In the table, 8 films with (11-20) faces are given with their ionisation energy, electron affinity and minimum direct gap, which were obtained from HSEsol calculations in VASP 6.6.1. Prior to these calculations, the structures were relaxed with PBEsol.

```
crystal               crystal structure                     film  ionisation energy (eV)  electron affinity (eV)  minimum direct gap (eV)
GaInBP3(11-20)                     P3m1                    5.6 Å                    5.41                     4.8                     0.75
In20Sb2As3P15(11-20)                  –  10 Å, Sb at the surface                    5.44                     4.0                     1.64
AlGaInAs3(11-20)                   P3m1                    8.2 Å                    5.57                     3.9                     1.94
Ga3SbAs2(11-20)                    P3m1                    8.2 Å                    5.25                     3.9                     1.73
ZnCdHgTe3(11-20)                   P3m1                    9.0 Å                    5.66                     3.8                     1.88
Mg3P2(11-20)                      P-3m1                   10.3 Å                    4.79                     3.3                     1.47
Zn2TeSe(11-20)                     P3m1                    4.1 Å                    6.41                     2.8                     3.63
Ba2SO(11-20)                       R-3m                    8.3 Å                    4.46                     1.4                     3.13
```

A tendency can be seen for the electron affinity to be smaller in crystals whose minimum direct gap is larger. AlGaInAs3(11-20) and Mg3P2(11-20) go against this. Although the minimum direct gap of AlGaInAs3(11-20) (1.94 eV) is larger than that of Mg3P2(11-20) (1.47 eV), a larger electron affinity is obtained for AlGaInAs3(11-20): 3.9 eV against 3.3 eV. Of all crystals in the table, Ba2SO(11-20) has the smallest electron affinity (1.4 eV) and GaInBP3(11-20) the largest (4.8 eV). A mean electron affinity of 4.2 eV is found for the 3 crystals that contain indium, compared with 3.0 eV for the rest.